The table below lists 14 point defects in crystals that contain oxygen together with their maximum gap near the Fermi level and maximum atomic spin moment, all of which were calculated with PBE+D3(BJ) in SIESTA. Before these calculations, the crystal structures had been relaxed with a different method, namely PBE.

```
crystal     crystal structure                                      defect  max. gap near the Fermi level (eV)  max. spin moment of an atom (μB)
Ca2SiCO6                  R32                                    12.5% Na                                3.78                              0.12
MgZn2O3                    Cm  Zn vacancy (site 1 of 4), cell of 23 atoms                                1.69                              0.44
SrO                 rock salt            H interstitial, cell of 33 atoms                                2.59                              0.14
MgZnSn4O10               Amm2                  Ga-doped, cell of 48 atoms                                1.23                              0.13
CsRbCl2O6                 R3m  Cl vacancy (site 1 of 2), cell of 29 atoms                                2.70                              0.38
AlGaO3                     Cm                   N-doped, cell of 30 atoms                                1.52                              0.80
ZnSnO3                    R-3                  Al-doped, cell of 40 atoms                                1.45                              0.10
CdSnO3                    R32                  In-doped, cell of 30 atoms                                0.40                              0.17
ZnCO3                    R-3c                  Sb-doped, cell of 30 atoms                                2.41                              0.61
MgGa4CdO8               F-43m                Ga vacancy, cell of 27 atoms                                1.64                              0.52
AlGa3O6                    Cm  Ga vacancy (site 1 of 3), cell of 29 atoms                                2.45                              0.49
Al2O3                    C2/m                                    12.5% Ge                                2.10                              0.34
Mg3HgO4                  Cmmm                Hg vacancy, cell of 31 atoms                                1.25                              0.18
SiO2                       C2                  Ga-doped, cell of 24 atoms                                5.52                              0.20
```

Knowing the maximum gap near the Fermi level of a crystal in this table tells us little about its maximum atomic spin moment, since the two are not related in any evident way. A mean maximum gap near the Fermi level of 1.03 eV is found for the 3 crystals that contain tin, against 2.51 eV for all the rest.